Calculations with PBE+D3(BJ) in VASP 6.6.1 give the volume per atom, formation energy, density and electronic permittivity of 6 crystals of three elements. The table collects the results.

```
crystal   structure  volume per atom (Å³)  formation energy (eV/atom)  density (g/cm³)  electronic relative permittivity
Mg2CdCl6       C2/m                  23.1                     -1.7198              3.0                              3.08
ScGaS3         P3m1                  20.9                     -1.3917              3.3                              6.99
LiInBr4        Cmmm                  27.4                     -1.2539              4.5                              4.39
Na2SO4         Fddd                  12.5                     -1.9274              2.7                              2.26
Au4Br3Cl       Imm2                  27.1                     -0.1713              8.1                              5.63
MgCdCl4        P2/m                  23.6                     -1.5812              3.3                              3.18
```

The formation energy and the density tend to rise together. Where the formation energy is higher, the density is mostly higher too.